The following table gives Fermi velocities for 8 crystals of space group P-6m2. The values were obtained with PBE, as implemented in ABINIT 10.8.3. Structural relaxation was done separately, with PBEsol, before these calculations. The mean atomic mass is not a calculated result but follows directly from the formula.

```
crystal  mean Fermi velocity (×10⁵ m/s)  mean atomic mass (u)
HfMoN2                             2.81                 75.61
MnFe3                              3.20                 55.62
TaNbC2                             3.55                 74.47
HfNbN2                             4.65                 74.85
HfTaN2                             4.93                 96.86
ZrNbN2                             3.46                 53.04
NbMoN2                             3.99                 54.22
ZrHfN2                             3.06                 74.43
```

In this set, HfMoN2 has the lowest Fermi velocity, 2.81 ×10⁵ m/s, and HfTaN2 the highest, 4.93 ×10⁵ m/s. Within this set, knowing the mean atomic mass of a crystal says little about its Fermi velocity. Although the mean atomic mass of HfMoN2 (75.61 u) is close to that of HfNbN2 (74.85 u), their Fermi velocity differs clearly: 2.81 ×10⁵ m/s against 4.65 ×10⁵ m/s.